Crystals of three elements: calculated mean nearest-neighbour distance and density of states near the Fermi level

The mean nearest-neighbour distance and density of states near the Fermi level shown here for 16 crystals of three elements were obtained by calculation, with LDA as the method and VASP as the program.

```json
[
  {"crystal": "Ni6SbS2 (I4mm)", "mean nearest-neighbour distance (Å)": 2.25, "DOS within 0.2 eV of the Fermi level (states/eV per atom)": 0.78},
  {"crystal": "MnFe2Co2 (I4mm)", "mean nearest-neighbour distance (Å)": 2.37, "DOS within 0.2 eV of the Fermi level (states/eV per atom)": 1.52},
  {"crystal": "Sc4C3N (Pm-3m)", "mean nearest-neighbour distance (Å)": 2.28, "DOS within 0.2 eV of the Fermi level (states/eV per atom)": 0.57},
  {"crystal": "RbLuCd6 (C2/m)", "mean nearest-neighbour distance (Å)": 2.90, "DOS within 0.2 eV of the Fermi level (states/eV per atom)": 0.50},
  {"crystal": "MnCo2Si (Heusler)", "mean nearest-neighbour distance (Å)": 2.39, "DOS within 0.2 eV of the Fermi level (states/eV per atom)": 0.42},
  {"crystal": "Ir2Si2Ge (I4/mmm)", "mean nearest-neighbour distance (Å)": 2.49, "DOS within 0.2 eV of the Fermi level (states/eV per atom)": 0.37},
  {"crystal": "Al2SeO2 (I4/mmm)", "mean nearest-neighbour distance (Å)": 2.11, "DOS within 0.2 eV of the Fermi level (states/eV per atom)": 0.14},
  {"crystal": "VMoN2 (P3m1)", "mean nearest-neighbour distance (Å)": 2.08, "DOS within 0.2 eV of the Fermi level (states/eV per atom)": 0.40},
  {"crystal": "TiAl6W (P4/mmm)", "mean nearest-neighbour distance (Å)": 2.66, "DOS within 0.2 eV of the Fermi level (states/eV per atom)": 0.34},
  {"crystal": "PtWSi (Cmcm)", "mean nearest-neighbour distance (Å)": 2.55, "DOS within 0.2 eV of the Fermi level (states/eV per atom)": 0.61},
  {"crystal": "TiTaAl6 (Cmmm)", "mean nearest-neighbour distance (Å)": 2.67, "DOS within 0.2 eV of the Fermi level (states/eV per atom)": 0.29},
  {"crystal": "Zr2Al3In3 (P-4m2)", "mean nearest-neighbour distance (Å)": 2.96, "DOS within 0.2 eV of the Fermi level (states/eV per atom)": 0.50},
  {"crystal": "La2ScNb (Pmm2)", "mean nearest-neighbour distance (Å)": 3.13, "DOS within 0.2 eV of the Fermi level (states/eV per atom)": 1.32},
  {"crystal": "TaSiC2 (P6_3mc)", "mean nearest-neighbour distance (Å)": 1.95, "DOS within 0.2 eV of the Fermi level (states/eV per atom)": 0.33},
  {"crystal": "Sc3CoC4 (Immm)", "mean nearest-neighbour distance (Å)": 1.85, "DOS within 0.2 eV of the Fermi level (states/eV per atom)": 0.39},
  {"crystal": "SrNiGe3 (I4mm)", "mean nearest-neighbour distance (Å)": 2.50, "DOS within 0.2 eV of the Fermi level (states/eV per atom)": 0.32}
]
```

The density of states near the Fermi level spans from 0.14 states/eV per atom for Al2SeO2 up to 1.52 states/eV per atom for MnFe2Co2. In this set, the mean nearest-neighbour distance does not follow the density of states near the Fermi level in any recognisable way.